**Computed substitution energy and maximum atomic spin moment of selected bromine-doped crystals**

The substitution energy and maximum atomic spin moment shown for the following 9 bromine-doped crystals were obtained by calculation, with r2SCAN as the method and the unnamed code as the code.

```
crystal,crystal structure,defect,substitution energy (eV),max. spin moment of an atom (μB)
Ag3AsS4,Pmn2_1,"Br-doped, cell of 32 atoms",-0.08,0.159
GeSnSeS3,P1,"Br-doped, cell of 36 atoms",0.52,0.158
Mg4TeS3,Pm,"Br-doped, cell of 32 atoms",0.68,0.065
Cu2AgPS4,Pmn2_1,"Br-doped, cell of 32 atoms",0.87,0.188
CdCu2GeS4,Pmn2_1,"Br-doped, cell of 32 atoms",1.08,0.205
CuBS2,I-42d,"Br-doped, cell of 32 atoms",2.19,0.194
MgO2,Pa-3,"Br-doped, cell of 48 atoms",3.80,0.576
HfNb3O6,R-3,"Br-doped, cell of 40 atoms",4.89,0.279
GeNi2O4,spinel,"Br-doped, cell of 28 atoms",5.08,1.669
```

- At 1.669 μB, the maximum atomic spin moment of Br-doped GeNi2O4 is the largest in the set. At the other end is Br-doped Mg4TeS3, with 0.065 μB.
- Crystals with a higher substitution energy tend to have a larger maximum atomic spin moment as well.
- One exception is Br-doped Mg4TeS3. Its substitution energy of 0.68 eV is higher than the -0.08 eV of Br-doped Ag3AsS4, but its maximum atomic spin moment, 0.065 μB, is smaller than that of Br-doped Ag3AsS4, 0.159 μB.
- On average, the maximum atomic spin moment is 0.162 μB for the 6 crystals that contain sulfur, and 0.841 μB for the rest.